The table lists the band gap and lattice parameter a of 13 crystals of space group P3m1 that contain sulfur. All values were calculated with optB88-vdW in VASP.

| crystal | band gap (eV) | a (Å) |
|---|---|---|
| GeBi3SbS7 | 0.577 | 4.001 |
| HfSeS | 0.687 | 3.699 |
| GeSeS | 0.000 | 3.567 |
| ZrSeS | 0.567 | 3.734 |
| MoSeS | 0.165 | 3.259 |
| SiSeS | 0.643 | 3.421 |
| MoSnSeS3 | 0.000 | 3.548 |
| Mo2SeS3 | 0.738 | 3.224 |
| W2SeS3 | 0.935 | 3.224 |
| SnSeS | 0.704 | 3.799 |
| ZrHfSO | 0.000 | 3.213 |
| Ga4TeSeS2 | 0.000 | 3.809 |
| Ge2BiSbS5 | 0.618 | 3.939 |

Along SiSeS 0.643 eV, GeSeS 0.000 eV, SnSeS 0.704 eV, only one element changes, each time to the next one down its group. The band gap goes up at some steps and down at others. Knowing the lattice parameter a of a crystal in this table says little about its band gap.